### Crystals of four elements and their density, volume per atom and maximum atomic spin moment

This update covers 8 crystals of four elements, with the density, volume per atom and maximum atomic spin moment of each calculated with PBEsol in VASP.

```
crystal     structure  density (g/cm³)  volume per atom (Å³)  max. spin moment of an atom (μB)
ZnCoSiO4         Imma              5.3                   9.7                              2.49
LiAlCo2O4        C2/m              5.3                   8.4                              2.51
HfTi2VO8        P-4m2              5.3                  11.7                              0.86
ZnCuSn2O6          R3              6.8                  11.2                              0.62
Sr3FeIrO6        R-3c              6.9                  13.2                              3.78
InCoCuAg         P3m1              8.8                  16.3                              1.47
FeCoNi3Pd3       P4mm             10.4                  12.2                              3.04
Ta2VMn3Sn2       Amm2             10.9                  15.5                              1.88
```

As a rough rule here, the larger the volume per atom, the higher the density. A case that breaks the pattern is HfTi2VO8 next to ZnCuSn2O6. Its volume per atom is larger, 11.7 Å³ compared with 11.2 Å³, and still its density is lower, 5.3 g/cm³ compared with 6.8 g/cm³.

To get a density in g/cm³, take the mean atomic mass in u, divide it by the volume per atom in Å³, and multiply the result by 1.6605. If we take only the 5 crystals that contain oxygen, their mean density is 5.9 g/cm³, while the rest of the table averages 10.0 g/cm³.